Computed Young's modulus and mean nearest-neighbour distance of selected crystals of space group P4mm

The following entries cover 16 crystals of space group P4mm. Their Young's modulus and mean nearest-neighbour distance are calculated values, obtained with PET-OMat-S in UPET.

| crystal | Young's modulus (GPa) | mean nearest-neighbour distance (Å) |
|---|---|---|
| ScNbMnCo | 157.3 | 2.64 |
| Mn3CoNiPd | 146.4 | 2.54 |
| TiTaCuRu | 188.3 | 2.66 |
| ZrNiSi2 | 148.9 | 2.44 |
| TiNiRuW | 204.2 | 2.55 |
| Ti2TaWN2 | 239.7 | 2.19 |
| Co3Au5 | 76.9 | 2.65 |
| Ba2TiSnO6 | 202.7 | 2.16 |
| KNaLi2Se2 | 33.2 | 2.81 |
| LaCeSb2Te2 | 79.4 | 3.20 |
| MnFe2Ni5Pt2 | 189.5 | 2.53 |
| CoNi2Cu | 209.2 | 2.47 |
| CsRbICl | 10.8 | 3.45 |
| Fe2Co3Ag3 | 114.8 | 2.54 |
| TiAlNiRu | 226.3 | 2.59 |
| MnFeNi9Pd | 225.0 | 2.50 |

There is a general tendency for the Young's modulus to be lower in crystals with a larger mean nearest-neighbour distance. The tendency does not hold for TiAlNiRu and ZrNiSi2. With a mean nearest-neighbour distance of 2.59 Å, TiAlNiRu exceeds ZrNiSi2 (2.44 Å), while its Young's modulus of 226.3 GPa is higher than the 148.9 GPa of ZrNiSi2. Averaged over the 5 crystals that contain titanium, the Young's modulus is 212.2 GPa. The remaining crystals average 126.5 GPa. The mean nearest-neighbour distances of Fe2Co3Ag3 and TiAlNiRu, 2.54 Å and 2.59 Å, are nearly equal, whereas their Young's moduli, 114.8 GPa and 226.3 GPa, are distinctly apart. The Young's modulus ranges from 10.8 GPa for CsRbICl to 239.7 GPa for Ti2TaWN2.